# Minimum direct gaps for a set of crystals that contain boron

This entry covers 7 crystals that contain boron. Their minimum direct gaps were calculated with PBEsol, using FLEUR. The crystal structures had been relaxed with rev-vdW-DF2 before these calculations. The column of mean atomic mass comes from the formula, not from the calculations.

| crystal | mean atomic mass (u) | minimum direct gap (eV) |
|---|---|---|
| BN (P-6m2) | 12 | 4.3 |
| BP (wurtzite) | 21 | 2.7 |
| BN (P6_3/mmc) | 12 | 3.5 |
| BN (wurtzite) | 12 | 8.2 |
| B2CS (P3m1) | 16 | 3.7 |
| BP (P-6m2) | 21 | 0.7 |
| BN (rock salt) | 12 | 5.8 |

Sorting by minimum direct gap roughly sorts by mean atomic mass in the opposite direction. The match is not exact. B2CS and BN (P6_3/mmc) do not fit the tendency. The minimum direct gap is 3.7 eV for B2CS and 3.5 eV for BN (P6_3/mmc). The mean atomic mass is 16 u for B2CS and 12 u for BN (P6_3/mmc), so the mean atomic mass of B2CS is higher. The minimum direct gap is largest for BN (wurtzite), with 8.2 eV. It is smallest for BP (P-6m2), with 0.7 eV.